**Crystals of four elements and their minimum optical phonon frequency, maximum zone-centre phonon frequency without LO shift and band gap**

For 11 crystals of four elements, we calculated the minimum optical phonon frequency, maximum zone-centre phonon frequency without LO shift and band gap with PBEsol as implemented in VASP.

<table>
<tr><th>crystal</th><th>min. optical phonon at Γ (cm⁻¹)</th><th>max. phonon at Γ, no LO shift (cm⁻¹)</th><th>band gap (eV)</th></tr>
<tr><td>KSr2AsBr2 (P-6m2)</td><td>44.38</td><td>186.8</td><td>0.570</td></tr>
<tr><td>AlGaCO (R3m)</td><td>142.90</td><td>694.5</td><td>0.000</td></tr>
<tr><td>LaNi2B2C (I4/mmm)</td><td>142.15</td><td>1275.0</td><td>0.000</td></tr>
<tr><td>CdSiAsP (I2_12_12_1)</td><td>51.25</td><td>458.9</td><td>1.114</td></tr>
<tr><td>NbVCN (P-6m2)</td><td>241.60</td><td>730.8</td><td>0.000</td></tr>
<tr><td>La2CdSnO6 (P2_1/c)</td><td>23.47</td><td>599.5</td><td>1.313</td></tr>
<tr><td>Ti2NbCN2 (P3m1)</td><td>159.24</td><td>661.2</td><td>0.000</td></tr>
<tr><td>GaInBP3 (Imm2)</td><td>66.41</td><td>625.7</td><td>0.259</td></tr>
<tr><td>MgSnPbBr6 (P312)</td><td>19.40</td><td>202.6</td><td>1.721</td></tr>
<tr><td>LiCuBrCl (P3m1)</td><td>35.22</td><td>373.5</td><td>1.273</td></tr>
<tr><td>La2YCu3O6 (C2/m)</td><td>61.64</td><td>680.7</td><td>2.471</td></tr>
</table>

For the 4 crystals that contain carbon, the mean band gap is 0.000 eV. The remaining crystals average 1.246 eV. A higher minimum optical phonon frequency generally goes with a smaller band gap, although not in every case. La2YCu3O6 and LiCuBrCl run against this tendency. La2YCu3O6 has the higher minimum optical phonon frequency of the two (61.64 cm⁻¹ against 35.22 cm⁻¹), yet its band gap is larger (2.471 eV against 1.273 eV). Band gaps calculated with PBEsol are usually smaller than measured ones.